# A computational survey of formation energy, elastic constant C33 and minimum optical phonon frequency in crystals of three elements

The table lists the formation energy, elastic constant C33 and minimum optical phonon frequency of 11 crystals of three elements, calculated at the PBE level with GPAW.

| crystal | structure | formation energy (eV/atom) | C33 (GPa) | min. optical phonon at Γ (cm⁻¹) |
|---|---|---|---|---|
| Si5SnC6 | P31m | -0.045 | 480.2 | 187.6 |
| BePdF6 | R-3 | -1.829 | 142.9 | 162.7 |
| YAlO3 | P3m1 | -2.986 | 47.5 | 127.4 |
| TiMoGe2 | P-6m2 | -0.244 | 263.0 | 115.8 |
| Li4SeS | R-3m | -1.304 | 78.6 | 111.3 |
| WMoSi4 | P4/nmm | -0.411 | 508.7 | 97.7 |
| MnWAs | P4/nmm | 0.160 | 414.2 | 92.5 |
| Al3AsP2 | P3m1 | -0.578 | 153.6 | 78.5 |
| NaYBi | I4/mmm | -0.589 | 61.8 | 45.1 |
| LiInTe2 | I-42d | -0.637 | 36.3 | 43.5 |
| Al4P2S3 | P-6m2 | -0.481 | 124.7 | 34.6 |

Of all entries, WMoSi4 shows the highest elastic constant C33, 508.7 GPa, whereas the elastic constant C33 of LiInTe2, 36.3 GPa, is the lowest. The formation energy generally follows the elastic constant C33, being higher in crystals whose elastic constant C33 is higher. A counterexample is given by BePdF6 and NaYBi. With an elastic constant C33 of 142.9 GPa, BePdF6 exceeds NaYBi (61.8 GPa) in this respect, but its formation energy, -1.829 eV/atom, is lower than the -0.589 eV/atom found for NaYBi.